This table covers 10 crystals that contain zinc. The columns give Poisson's ratio and elastic constant C13, calculated with MACE-MPA-0+D3(BJ) using MACE.

```
crystal      structure  Poisson's ratio  C13 (GPa)
Mg3Zn2CdO6        P3m1             0.36      79.90
Zn2SiSnO6           R3             0.39      77.55
Zn2Be3Cd2S7        R3m             0.33      50.49
MgZn4Cd3O8        P3m1             0.39      88.53
ZnCd4TeSe4         R3m             0.37      31.73
ZnHg4Te5         I-4m2             0.35      36.56
ZnSnO3             R3m             0.39     137.57
Zn2PbI6            R3m             0.30       6.82
Mg2Zn3HgS6        P3m1             0.35      44.30
Sc2Zn2CdO6         R3m             0.38      83.43
```

The elastic constant C13 ranges from 6.82 GPa for Zn2PbI6 to 137.57 GPa for ZnSnO3. As a tendency, a higher elastic constant C13 goes with a higher Poisson's ratio. Zn2Be3Cd2S7 and ZnCd4TeSe4 go against the tendency. The elastic constant C13 is higher for Zn2Be3Cd2S7, at 50.49 GPa against 31.73 GPa. Its Poisson's ratio is still lower, at 0.33 against 0.37. Averaged over the 5 crystals that contain oxygen, the elastic constant C13 is 93.40 GPa. The remaining crystals give 33.98 GPa.